The density, volume per atom and formation energy shown here for 8 crystals of four elements come from PBEsol calculations run in VASP 6.6.1. The mean atomic mass isn't a calculated result. It follows directly from the formula.

```
crystal,structure,mean atomic mass (u),density (g/cm³),volume per atom (Å³),formation energy (eV/atom)
Cs2GeI5Br,I4mm,116.98,4.9,39.47,-1.05
NaAgBi2O6,R3,64.48,7.4,14.43,-0.94
Cu2H3BrO3,R-3m,28.67,4.4,10.83,-0.79
TiWMoSi6,Fmm2,55.13,6.8,13.49,-0.53
Ta3SbSe16I2,F222,99.18,6.0,27.24,-0.38
ZrRuWN3,P-6,69.69,10.4,11.14,-0.36
Nb4Bi2SbAs,Pc,123.28,9.9,20.68,-0.08
Ga4In3TlC6,Pm,64.27,7.0,15.17,0.90
```

Cs2GeI5Br comes out on top for volume per atom with 39.47 Å³, while Cu2H3BrO3 sits at the bottom with 10.83 Å³. There is a general tendency here: the mean atomic mass is mostly higher where the volume per atom is larger. Ga4In3TlC6 and ZrRuWN3 go against the trend. With 15.17 Å³ against 11.14 Å³, Ga4In3TlC6 has the larger volume per atom, yet its mean atomic mass of 64.27 u is lower than the 69.69 u of ZrRuWN3.